Calculations with LDA in VASP 6.6.1 give the density of states near the Fermi level, work function, net spin moment per atom and surface energy of the 7 films that contain cobalt shown in the table.

| crystal | crystal structure | film | DOS within 0.2 eV of the Fermi level (states/eV per atom) | work function (eV) | net moment per atom (μB) | surface energy (J/m²) |
|---|---|---|---|---|---|---|
| Fe2CoNi(110) | P4/mmm | 3.4 Å | 1.36 | 5.12 | 1.918 | 3.10 |
| CoRh(100) | Pmmn | 9.1 Å | 1.73 | 4.98 | 0.943 | 3.07 |
| VAlFeCo(110) | F-43m | 7.9 Å | 0.80 | 4.93 | 0.000 | 2.63 |
| FeCoRuSi(110) | F-43m | 6.0 Å | 1.06 | 5.08 | 0.949 | 2.48 |
| Co3Pd4(100) | C2/m | 5.2 Å | 1.27 | 5.09 | 1.036 | 2.17 |
| CrCoAs(100) | P4/nmm | 5.3 Å | 1.03 | 4.81 | 0.629 | 2.16 |
| CoCuAg(110) | I4mm | 7.4 Å | 0.99 | 4.86 | 0.533 | 1.74 |

VAlFeCo(110) has the smallest net spin moment per atom (0.000 μB), and Fe2CoNi(110) the largest (1.918 μB). A larger work function tends to go with a larger net spin moment per atom. Although the work function of VAlFeCo(110) is larger than that of CrCoAs(100) (4.93 eV against 4.81 eV), its net spin moment per atom is smaller (0.000 μB against 0.629 μB).